### Computed shear modulus, volume per atom and longitudinal speed of sound of some crystals that contain nickel

Here we compare 11 crystals that contain nickel by their shear modulus, volume per atom and longitudinal speed of sound. The values are not measured but calculated, with EAM in LAMMPS.

| crystal | structure | shear modulus (GPa) | volume per atom (Å³) | longitudinal speed of sound (km/s) |
|---|---|---|---|---|
| Co2Ni8PdPt | Pm | 67.08 | 11.5 | 5.067 |
| Co2NiCu3 | P-3m1 | 60.94 | 11.4 | 5.055 |
| NiAg2Pd | Pmmm | 41.38 | 15.1 | 4.350 |
| Fe2Ni4PdPt | Amm2 | 52.06 | 11.9 | 4.589 |
| Fe6Co5Ni | Pmmm | 63.65 | 11.4 | 5.599 |
| Ni2Pd | CdI2 type | 53.41 | 12.5 | 4.662 |
| Fe4Ni3Pt | P4/mmm | 48.17 | 11.5 | 4.506 |
| FeNi2 | P-6m2 | 54.44 | 11.2 | 5.008 |
| Ni2Cu7 | P-31m | 55.74 | 11.7 | 5.007 |
| CoNi4Pd2Pt | P4mm | 60.43 | 12.3 | 4.764 |
| Co3Ni4Ag | P2/m | 54.07 | 11.9 | 4.925 |

On the whole, the longitudinal speed of sound is lower where the volume per atom is larger, though the tendency is not without exceptions. The tendency has exceptions. One is CoNi4Pd2Pt, which has a larger volume per atom than Fe4Ni3Pt (12.3 Å³ against 11.5 Å³) but a longitudinal speed of sound of 4.764 km/s, higher than the 4.506 km/s of Fe4Ni3Pt. Co2Ni8PdPt and FeNi2 also run against the tendency. Although the volume per atom of Co2Ni8PdPt is larger (11.5 Å³, compared with 11.2 Å³ for FeNi2), its longitudinal speed of sound is higher, at 5.067 km/s as opposed to 5.008 km/s.